### Net spin moment per atom and band gap in crystals that contain chromium, computed values

This table holds the net spin moment per atom and band gap of 6 crystals that contain chromium. The numbers come from LDA+U calculations run in VASP. The crystal structures were relaxed beforehand with another method, PBEsol. The column with mean atomic mass is not a result of the calculations. It follows directly from the formula.

\begin{tabular}{lrrrr}
\hline
crystal & structure & mean atomic mass (u) & net moment per atom (μB) & band gap (eV) \\
\hline
Cs2CrFeCl6 & C2/m & 59 & 0.800 & 0.7 \\
CrAgSeS & R3m & 68 & 0.750 & 0.3 \\
Rb3CrBr6 & I4/mmm & 79 & 0.300 & 1.6 \\
Sr2CrO4 & I4/mmm & 42 & 0.286 & 0.0 \\
MgCr2O4 & I4\_1/amd & 27 & 0.000 & 2.7 \\
ZnCr2O4 & I4\_1/amd & 33 & 0.000 & 2.6 \\
\hline
\end{tabular}

3 crystals in the table contain oxygen. Their mean net spin moment per atom is 0.095 μB. For the others, the mean is 0.617 μB. Compare the mean atomic mass and net spin moment per atom columns. Mostly, where the mean atomic mass is higher, the net spin moment per atom is larger too. The trend is not strict. For Rb3CrBr6 the mean atomic mass is 79 u, for Cs2CrFeCl6 it is 59 u. So Rb3CrBr6 has the higher mean atomic mass. But the net spin moment per atom of Rb3CrBr6 (0.300 μB) is smaller than that of Cs2CrFeCl6 (0.800 μB).